The following table holds the band gaps of 12 crystals that contain oxygen. The values come from calculations in GPAW with rSCAN. The geometries had been relaxed with LDA before the present calculations. The mean atomic mass requires no calculation. It is fixed by the formula.

| crystal | structure | band gap (eV) | mean atomic mass (u) |
|---|---|---|---|
| SnO2 | P4_2/nmc | 1.777 | 50.24 |
| TaNbO5 | Pm | 2.266 | 50.55 |
| LuTaO4 | P-4m2 | 2.387 | 69.99 |
| BaTiO3 | Amm2 | 2.436 | 46.64 |
| YTaO4 | P-4m2 | 2.807 | 55.64 |
| Ga3InO6 | R3 | 3.062 | 42.00 |
| BaZrO3 | cubic perovskite | 3.766 | 55.31 |
| ZrO2 | P4_2/nmc | 4.567 | 41.07 |
| LaYAl2O6 | R32 | 5.142 | 37.78 |
| HfO2 | P4_2/nmc | 5.208 | 70.16 |
| TaGaO4 | P3_121 | 5.298 | 52.44 |
| YAlO3 | R-3c | 5.743 | 32.78 |

No consistent trend connects the mean atomic mass with the band gap here. For LuTaO4 and HfO2, the mean atomic mass nearly coincides (69.99 u, 70.16 u), while the band gap separates them (2.387 eV, 5.208 eV).